This table brings together 13 point defects in crystals that contain oxygen and reports their distance to the site's neighbours, change in volume per atom and substitution energy, which we compute with PET-MAD-S 1.6+D3(BJ) in UPET.

| crystal | crystal structure | defect | mean distance to neighbours (Å) | change in volume (%) | substitution energy (eV) |
|---|---|---|---|---|---|
| MgH2SeO5 | C2/c | Te-doped, cell of 36 atoms | 1.82 | 2.51 | 0.20 |
| GaInO3 | P6_3/mmc | Ge-doped, cell of 30 atoms | 1.85 | -0.14 | 1.09 |
| Li2NbBiO6 | R-3 | Ti-doped, cell of 40 atoms | 1.96 | -0.35 | 1.29 |
| MgTa2O6 | P4_2/mnm | Nb-doped, cell of 36 atoms | 1.98 | 0.04 | 0.86 |
| Ba2HfPbO6 | Fm-3m | Sb-doped, cell of 40 atoms | 2.03 | -1.58 | -2.30 |
| MgZnO2 | Amm2 | Ga-doped, cell of 24 atoms | 2.04 | 0.75 | 0.97 |
| LiNbO2 | P6_3/mmc | V-doped, cell of 32 atoms | 2.08 | -1.79 | 0.36 |
| Ba2TiSnO6 | Fm-3m | Pb-doped, cell of 40 atoms | 2.15 | 1.49 | 2.91 |
| SnO2 | P4_2/mnm | Te-doped, cell of 24 atoms | 2.15 | 2.41 | 3.76 |
| Mg2SO | P4/mmm | F-doped, +0.5% biaxial strain in the (001) plane, cell of 32 atoms | 2.33 | -1.23 | -2.30 |
| CuAuO | Cmme | Pb-doped, cell of 24 atoms | 2.39 | 2.92 | -1.05 |
| YNbO4 | P2/c | Pb-doped, cell of 24 atoms | 2.39 | 1.06 | 8.48 |
| Ba2SrZr3O9 | P4/mmm | La-doped, cell of 30 atoms | 2.88 | -0.56 | 0.35 |

La-doped Ba2SrZr3O9 has the largest distance to the site's neighbours in the table, 2.88 Å, and Te-doped MgH2SeO5 the smallest, 1.82 Å. We find no clear connection between the distance to the site's neighbours and the change in volume per atom among these crystals. The 3 crystals that contain barium have a mean distance to the site's neighbours of 2.35 Å, the others one of 2.10 Å. The distance to the site's neighbours hardly separates Sb-doped Ba2HfPbO6 from Ga-doped MgZnO2, at 2.03 Å and 2.04 Å, while the change in volume per atom does, at -1.58 % and 0.75 %.